# Calculated volume per atom and net spin moment per atom for crystals of three elements

Here 11 crystals of three elements appear with their volume per atom and net spin moment per atom, each computed with PBE using VASP.

| crystal | volume per atom (Å³) | net moment per atom (μB) |
|---|---|---|
| Rb2MnTe2 (Ibam) | 41.02 | 1.00 |
| ScCr4Sb2 (P4_2nm) | 16.79 | 0.00 |
| K2NiF4 (I4/mmm) | 15.62 | 0.00 |
| Ga2Fe3Ag3 (Pmmm) | 14.90 | 0.90 |
| NbMnP (Pnma) | 13.24 | 0.36 |
| InFeO3 (R32) | 11.75 | 0.00 |
| TiMnN (I-4m2) | 11.64 | 0.84 |
| Fe5CoSi5 (C2/m) | 11.45 | 0.51 |
| Mn2FeCo (P4mm) | 11.44 | 1.70 |
| NiRuC (Fdd2) | 10.69 | 0.00 |
| TiMn3O6 (R3) | 10.53 | 0.30 |

Compare InFeO3 and TiMnN: similar volumes per atom (11.75 Å³, 11.64 Å³), clearly different net spin moments per atom (0.00 μB, 0.84 μB). Across these crystals, the net spin moment per atom does not follow the volume per atom in any clear way. The mean net spin moment per atom is 0.84 μB for the 5 crystals that contain manganese and 0.24 μB for all others.